Calculations with HSE06 in VASP yield the formation energy, mean nearest-neighbour distance and density of the 15 crystals that contain copper in the table.

\begin{tabular}{lrrrr}
\hline
crystal & structure & formation energy (eV/atom) & mean nearest-neighbour distance (Å) & density (g/cm³) \\
\hline
AlGaCu2Te4 & Pc & -0.471 & 2.606 & 5.514 \\
LaCuO2 & P6\_3/mmc & -2.485 & 1.971 & 5.383 \\
AlCdCuHgSe4 & I-4 & -0.671 & 2.475 & 5.916 \\
ZnCu2GeS4 & P1 & -0.564 & 2.261 & 4.326 \\
Cu3Sn & Fm-3m & -0.016 & 2.658 & 8.883 \\
CuAgHgSiSe4 & I-4 & -0.392 & 2.406 & 6.115 \\
GaCuS2 & I-42d & -0.721 & 2.298 & 4.337 \\
Cu2HgSnTe4 & Ama2 & -0.263 & 2.656 & 6.540 \\
MgCuAgSiSe4 & I-4 & -0.657 & 2.392 & 4.732 \\
GaInCuAgSe4 & I-4 & -0.592 & 2.481 & 5.580 \\
AlCuTe2 & Ama2 & -0.471 & 2.585 & 5.183 \\
Cu2HgSnSe4 & I-42m & -0.394 & 2.490 & 6.352 \\
Zn2AlCuTe4 & Ama2 & -0.547 & 2.598 & 5.364 \\
Al2CuAgO4 & P-6m2 & -2.149 & 1.919 & 5.716 \\
Sr2CuAuO4 & C2/m & -1.615 & 2.088 & 6.838 \\
\hline
\end{tabular}

- Where the formation energy is higher, the mean nearest-neighbour distance is mostly larger too.
- The tendency does not hold for CuAgHgSiSe4 and Zn2AlCuTe4: the formation energy of CuAgHgSiSe4 is higher (-0.392 eV/atom against -0.547 eV/atom), but its mean nearest-neighbour distance, 2.406 Å, is smaller than that of Zn2AlCuTe4, 2.598 Å.
- A further exception is ZnCu2GeS4. Its formation energy of -0.564 eV/atom is higher than that of AlCdCuHgSe4 (-0.671 eV/atom), yet its mean nearest-neighbour distance of 2.261 Å is smaller than the 2.475 Å of AlCdCuHgSe4.